I've put the density of states near the Fermi level and degree of spin polarisation near the Fermi level of 13 crystals of space group Pmmm into the table below. The figures come from PBE calculations run in FLEUR. I should mention that the crystal structures were relaxed beforehand with PBEsol, not with the method used here. The mean atomic masses come straight from the chemical formulae rather than from the calculations.

```
crystal      DOS within 0.2 eV of the Fermi level (states/eV per atom)  mean atomic mass (u)  degree of spin polarisation (%)
FeNiPt2                                                            1.0                 126.2                             30.9
Fe2Ni2PdPt3                                                        0.8                 115.1                             54.4
MnFe2Ni2Pt3                                                        0.8                 108.7                             35.8
Co2NiPt                                                            1.1                  92.9                             70.0
FeCo2Pt                                                            1.0                  92.2                             53.7
MnCo2Pt                                                            1.5                  92.0                              2.9
Co2Ni4PdPt                                                         1.4                  81.8                             76.5
Mn2Ni4PdPt                                                         1.0                  80.8                             10.1
Fe2CoNi5                                                           0.6                  58.0                             52.9
Fe2CoNi                                                            1.0                  57.3                             41.2
MnFeCoNi                                                           1.3                  57.1                             37.2
AlCo2Ni                                                            1.2                  50.9                             66.9
Al4CoNi2Ru                                                         0.4                  48.2                              5.9
```

The degree of spin polarisation near the Fermi level ranges from 2.9 % for MnCo2Pt up to 76.5 % for Co2Ni4PdPt. The degree of spin polarisation near the Fermi level does not follow the density of states near the Fermi level in any clear way in this set. Averaged over the 4 crystals that contain manganese, the degree of spin polarisation near the Fermi level is 21.5 %. For the others it is 50.3 %.